## Distance to the site's neighbours, change in volume per atom, gap between filled and empty levels and maximum atomic spin moment of point defects in crystals that contain titanium

For 10 point defects in crystals that contain titanium I computed the distance to the site's neighbours, change in volume per atom, gap between filled and empty levels and maximum atomic spin moment with r2SCAN in VASP, and the results are collected in the table below.

| crystal | crystal structure | defect | mean distance to neighbours (Å) | change in volume (%) | gap between filled and empty levels (eV) | max. spin moment of an atom (μB) |
|---|---|---|---|---|---|---|
| TiSiO4 | F-43m | 25% Al | 1.7406 | 2.8 | 0.0 | 0.1 |
| Mg3Ti2O7 | Cmc2_1 | 25% V | 1.9349 | -0.8 | 0.7 | 1.0 |
| BaSrTi2O6 | P4mm | 4.17% N | 1.9434 | 0.3 | 0.0 | 0.5 |
| TiO2 | Pbcn | 25% Ga | 1.9832 | 0.8 | 0.4 | 0.4 |
| TiSiC2 | P3m1 | Nb-doped, cell of 36 atoms | 2.0303 | 0.7 | 0.0 | 0.1 |
| Ti2GaCuO6 | R3 | Co-doped, cell of 40 atoms | 2.1053 | -0.2 | 0.6 | 2.2 |
| MgZrTiO5 | Amm2 | 5% N | 2.1218 | 0.8 | 1.4 | 0.5 |
| Ti2N2O | Cc | 25% C | 2.1443 | 2.7 | 0.5 | 0.3 |
| Zr2HfTiO8 | Cmmm | P-doped, cell of 24 atoms | 2.4696 | 5.9 | 0.9 | 0.3 |
| MgTiO3 | R-3 | 16.7% P | 2.5563 | 19.9 | 0.9 | 0.4 |

On the whole, a larger distance to the site's neighbours goes along with a larger gap between filled and empty levels in this set. One pair that goes against the trend is Nb-doped TiSiC2 and Mg3Ti2O7 with 25% V. The distance to the site's neighbours is 2.0303 Å for Nb-doped TiSiC2 and 1.9349 Å for Mg3Ti2O7 with 25% V, while the gap between filled and empty levels is 0.0 eV and 0.7 eV, so the gap between filled and empty levels of Nb-doped TiSiC2 is smaller despite its larger distance to the site's neighbours.